# Computed maximum gap near the Fermi level, distance to the site's neighbours and change in volume per atom for a set of point defects in crystals that contain selenium

This table lists 13 point defects in crystals that contain selenium together with their maximum gap near the Fermi level, distance to the site's neighbours and change in volume per atom, each computed with PBEsol as implemented in VASP 6.6.1.

```
crystal     crystal structure                      defect  max. gap near the Fermi level (eV)  mean distance to neighbours (Å)  change in volume (%)
MgZnSe2                  P3m1  Ga-doped, cell of 36 atoms                               1.228                            2.576                  1.22
Zn6SeS5                  P3m1  As-doped, cell of 36 atoms                               1.494                            2.383                  0.90
MgSe              zinc blende                    12.5% Al                               1.999                            2.499                  0.14
ZnSe                   P6_3mc  Li-doped, cell of 36 atoms                               1.253                            2.459                 -0.18
Zn4SeS3                 P-43m  Fe-doped, cell of 32 atoms                               0.689                            2.319                 -0.25
Sr4Se3S                  R-3m  Cl-doped, cell of 32 atoms                               2.014                            3.116                 -0.34
ZnSe2                    Pa-3  As-doped, cell of 24 atoms                               0.540                            2.481                 -0.38
Cd4Se3S                    Pm                    16.7% As                               0.334                            2.586                 -0.40
Pb6Te5Se                P-3m1  Na-doped, cell of 36 atoms                               0.676                            3.157                 -0.99
Cd2TeSe                   R3m   P-doped, cell of 28 atoms                               0.315                            2.489                 -1.26
CdSe                 wurtzite                    5.56% Be                               0.633                            2.288                 -2.73
Na2Li2TeSe                R3m                      25% Zn                               0.996                            3.101                 -2.76
ZnHgSeS                  P3m1   N-doped, cell of 36 atoms                               0.219                            2.018                 -3.75
```

- The maximum gap near the Fermi level is largest for Cl-doped Sr4Se3S, at 2.014 eV, and smallest for N-doped ZnHgSeS, at 0.219 eV.
- On the whole, the data show a positive tendency, with a larger maximum gap near the Fermi level mostly found alongside a larger change in volume per atom.
- One exception is Ga-doped MgZnSe2 relative to Cl-doped Sr4Se3S. The change in volume per atom is 1.22 % for Ga-doped MgZnSe2 and -0.34 % for Cl-doped Sr4Se3S, but the maximum gap near the Fermi level of Ga-doped MgZnSe2, 1.228 eV, is smaller than the 2.014 eV of Cl-doped Sr4Se3S.
- Among the 3 crystals that contain cadmium, the mean maximum gap near the Fermi level is 0.427 eV. The remaining crystals have a mean of 1.111 eV.